The table lists volume per atom and density for 6 crystals that contain tantalum. All values were calculated with AM05+SOC in VASP.

| crystal | structure | volume per atom (Å³) | density (g/cm³) |
|---|---|---|---|
| TaAs | rock salt | 17.605 | 12.07 |
| Ta3Nb | Fm-3m | 17.548 | 15.04 |
| Ta3Mo | Fm-3m | 16.863 | 15.73 |
| Ta3Ru | Fm-3m | 16.259 | 16.44 |
| TaP | rock salt | 15.676 | 11.22 |
| TaN | rock salt | 10.460 | 15.47 |

At 16.44 g/cm³, the density of Ta3Ru is the highest in the table. The lowest is that of TaP, at 11.22 g/cm³. Knowing the density of a crystal here says little about its volume per atom. Densities are obtained by dividing the mean atomic mass (in u) by the volume per atom (in Å³) and multiplying by 1.6605, which gives g/cm³.